### A comparison of electron affinity, ionisation energy and minimum direct gap in films with (11-20) faces

Using SIESTA with RPBE, the electron affinity, ionisation energy and minimum direct gap were calculated for 9 films with (11-20) faces, and the results are collected in the table below. The crystal structures used here had been relaxed beforehand with a different method, PBEsol.

| crystal | crystal structure | film | electron affinity (eV) | ionisation energy (eV) | minimum direct gap (eV) |
|---|---|---|---|---|---|
| Y2AlInN4(11-20) | P3m1 | 5.4 Å | 2.4 | 3.422 | 1.1 |
| MgGeN2(11-20) | P3m1 | 9.6 Å | 3.6 | 4.429 | 0.8 |
| GaInN2(11-20) | P3m1 | 10.1 Å | 4.2 | 5.084 | 0.9 |
| AlIn2AsP2(11-20) | P3m1 | 8.2 Å | 3.8 | 5.105 | 1.6 |
| AlInSbP(11-20) | R3m | 4.2 Å | 3.3 | 5.118 | 1.8 |
| AlIn3P4(11-20) | P3m1 | 10.2 Å | 3.5 | 5.162 | 1.8 |
| CdHgTeSe(11-20) | R3m | 4.5 Å | 3.4 | 5.250 | 1.9 |
| MgZn3S4(11-20) | P3m1 | 7.7 Å | 2.9 | 6.212 | 3.4 |
| AlGaO3(11-20) | R3c | 4.9 Å | 4.5 | 6.620 | 2.1 |

The electron affinity and the minimum direct gap do not seem to be related in any clear way for these crystals. Looking at the electron affinity, the two ends of the range are AlGaO3(11-20) with 4.5 eV and Y2AlInN4(11-20) with 2.4 eV.